**Calculated formation energy and minimum direct gap across crystals of space group P-4**

Below are calculated formation energy and minimum direct gap for 12 crystals of space group P-4. The calculations used PBEsol and ran in Quantum ESPRESSO 7.5. One column needs no calculation. The mean atomic mass comes straight from the formula.

| crystal | formation energy (eV/atom) | minimum direct gap (eV) | mean atomic mass (u) |
|---|---|---|---|
| TaNb2VO10 | -2.64 | 2.2 | 41 |
| Si3GeO8 | -2.57 | 5.2 | 24 |
| ScGaP2O8 | -2.53 | 5.0 | 25 |
| Si3SnO8 | -2.47 | 4.0 | 28 |
| ScGaAs2O8 | -1.80 | 4.0 | 33 |
| Y2CuAgCl8 | -1.65 | 3.0 | 53 |
| Sc2CuAgCl8 | -1.51 | 2.3 | 45 |
| ScGaN2O8 | -1.02 | 3.9 | 23 |
| In2CuAgCl8 | -0.88 | 1.3 | 57 |
| Sc3In5N8 | -0.66 | 1.4 | 51 |
| Ta3VS10 | -0.62 | 0.4 | 65 |
| AlGa3In4N8 | -0.39 | 0.6 | 50 |

As a rule, the mean atomic mass goes down as the minimum direct gap goes up. It is a tendency, not a law. Not every crystal fits. ScGaP2O8 has a larger minimum direct gap than ScGaN2O8, 5.0 eV against 3.9 eV. Yet its mean atomic mass is higher, 25 u against 23 u. At the top for minimum direct gap stands Si3GeO8, with 5.2 eV. At the bottom stands Ta3VS10, with 0.4 eV.